For this exercise we take 9 crystals that contain iodine and tabulate their band gap and density. Every value was calculated with r2SCAN, using GPAW 26.7.0.

```
crystal              band gap (eV)  density (g/cm³)
InI (zinc blende)              2.2              3.4
ScP2S4I (P4/mmm)               0.0              3.1
Na2HgI4 (P-42m)                2.4              4.1
NaLi3I4 (Pm-3m)                4.8              3.9
CsMnI3 (P6_3/mmc)              2.8              4.6
Ag2HgI4 (I-4)                  1.6              5.7
AgI (zinc blende)              1.8              5.4
SrI2 (fluorite)                3.6              4.4
Na2PdI2Br4 (I4/mmm)            0.3              4.1
```

In this table there is no clear relation between the density and the band gap. At one end of the range of densities stands Ag2HgI4, with 5.7 g/cm³. At the other end is ScP2S4I, with 3.1 g/cm³.